The table lists the transverse speed of sound and volume per atom of 20 crystals that contain phosphorus, which we calculate with GFN1-xTB in tblite 0.8.0.

| crystal | structure | transverse speed of sound (km/s) | volume per atom (Å³) |
|---|---|---|---|
| B2PN | P-4m2 | 7.82 | 8.87 |
| BP | R-3m | 6.61 | 12.11 |
| B4SbP3 | P-43m | 5.29 | 13.06 |
| B5SbAs2P2 | I-4m2 | 4.92 | 13.24 |
| Al3BAs2P2 | Pm | 3.33 | 18.95 |
| Al3Ga3AsP5 | Pmm2 | 3.22 | 22.03 |
| AlGa3In2P6 | P3m1 | 2.96 | 23.24 |
| AlGa2In2P5 | C222 | 2.90 | 23.51 |
| Al7Ga2As6P3 | Cm | 2.89 | 21.83 |
| Al6SbAs3P2 | P31m | 2.88 | 21.93 |
| Al3In4P7 | R3m | 2.76 | 24.19 |
| Al2GaIn4P7 | R3m | 2.69 | 24.29 |
| Al6SbAs4P | Cm | 2.68 | 22.07 |
| Ga4SbAsP2 | Cm | 2.62 | 24.30 |
| Ga5SbAs3P | R3m | 2.31 | 24.65 |
| In6SbAsP4 | Cm | 1.94 | 27.82 |
| In2AsP | Pm | 1.92 | 27.25 |
| In2AsP | Pmm2 | 1.90 | 27.27 |
| In3As2P | C222 | 1.78 | 27.52 |
| In4As3P | Pmm2 | 1.68 | 27.68 |

Of all entries, In6SbAsP4 has the largest volume per atom, at 27.82 Å³, and B2PN has the smallest, at 8.87 Å³. A higher transverse speed of sound tends to go with a smaller volume per atom in this set.

AlGa3In2P6 and Al6SbAs3P2 run against this tendency: AlGa3In2P6 has the higher transverse speed of sound of the two (2.96 km/s against 2.88 km/s), yet its volume per atom, 23.24 Å³, is larger than that of Al6SbAs3P2, 21.93 Å³. The 5 crystals that contain boron have a mean volume per atom of 13.25 Å³, the others one of 24.64 Å³.